Change in volume per atom and distance to the site's neighbours of point defects in crystals that contain scandium

The change in volume per atom and distance to the site's neighbours given here for 20 point defects in crystals that contain scandium are calculated values, obtained with PBEsol in the unnamed code.

```
crystal      crystal structure                      defect  change in volume (%)  mean distance to neighbours (Å)
ScAlBi2O6                   R3                      25% Cd                -2.637                             2.38
Sc2C                 CdI2 type  Ti-doped, cell of 27 atoms                -1.721                             2.07
YScN2                     C2/m  Zr-doped, cell of 32 atoms                -1.580                             2.26
ScCuSi                   P-62m  Ti-doped, cell of 27 atoms                -1.392                             2.93
ScInSe2                    R3m   P-doped, cell of 28 atoms                -1.014                             2.63
CaSc2O4                   Cmcm  In-doped, cell of 42 atoms                -0.729                             2.28
Sc8ZrN6                    R-3                     16.7% O                -0.597                             2.24
ScTaO4                    P2/c                      25% Ir                -0.528                             1.97
Mg3Sc2Ru                P4/mmm  Cd-doped, cell of 54 atoms                -0.466                             3.12
MgSc                 CsCl type  Li-doped, cell of 32 atoms                -0.396                             3.05
Sc2InN3                  P-3m1   O-doped, cell of 24 atoms                -0.203                             2.29
Sc4C3                    I-43d  Na-doped, cell of 28 atoms                 0.088                             2.43
Sc6In2O                  Fm-3m  Pb-doped, cell of 36 atoms                 0.241                             3.16
ScRu                 CsCl type                    12.5% Zr                 0.691                             2.74
ScAl2Ga3As6               P31m  Mg-doped, cell of 36 atoms                 0.755                             2.57
ScInSi2O7                   C2  Ga-doped, cell of 33 atoms                 2.377                             1.83
ScGaIn2O6                   R3  Cd-doped, cell of 40 atoms                 2.410                             2.22
Sc2O3                     C2/m  Pb-doped, cell of 30 atoms                 3.188                             2.31
ScInN2                    C2/m   S-doped, cell of 32 atoms                 3.546                             2.49
KMgScN2                  P-4m2  Bi-doped, cell of 40 atoms                 6.089                             2.32
```

The change in volume per atom ranges from -2.637 % for ScAlBi2O6 with 25% Cd to 6.089 % for Bi-doped KMgScN2. Within this set, the distance to the site's neighbours gives no clear indication of the change in volume per atom. O-doped Sc2InN3 and Bi-doped KMgScN2 have nearly the same distance to the site's neighbours (2.29 Å and 2.32 Å), but clearly different values of change in volume per atom (-0.203 % and 6.089 %).